Calculated maximum zone-centre phonon frequency without LO shift, density and mean nearest-neighbour distance for crystals of space group Pm-3m

The table lists maximum zone-centre phonon frequency without LO shift, density and mean nearest-neighbour distance for 10 crystals of space group Pm-3m. All values are calculated with PBE in VASP.

```
crystal   max. phonon at Γ, no LO shift (cm⁻¹)  density (g/cm³)  mean nearest-neighbour distance (Å)
Mn3ZnN                                   622.1            7.488                                2.048
Ca3PN                                    370.4            2.599                                2.559
Sr3PbF8                                  338.9            5.037                                2.547
Ca3SiO                                   337.9            2.591                                2.557
La3InN                                   291.0            6.676                                2.782
YSc3N                                    272.4            3.938                                2.515
Li4Br3Cl                                 195.7            3.147                                2.713
La4SbP3                                  183.6            5.400                                3.094
Y4Bi3Sb                                  149.0            7.354                                3.147
Cu4Br3Cl                                 138.9            5.753                                2.673
```

Of all entries, Mn3ZnN has the highest maximum zone-centre phonon frequency without LO shift and Cu4Br3Cl the lowest maximum zone-centre phonon frequency without LO shift, with 622.1 cm⁻¹ and 138.9 cm⁻¹. Where maximum zone-centre phonon frequency without LO shift is higher, mean nearest-neighbour distance is mostly smaller.

Against the trend, Ca3PN has a higher maximum zone-centre phonon frequency without LO shift than YSc3N, 370.4 cm⁻¹ against 272.4 cm⁻¹, while its mean nearest-neighbour distance of 2.559 Å is larger than the 2.515 Å of YSc3N. For the 4 crystals that contain nitrogen, the mean maximum zone-centre phonon frequency without LO shift is 389.0 cm⁻¹, compared with 224.0 cm⁻¹ for the rest.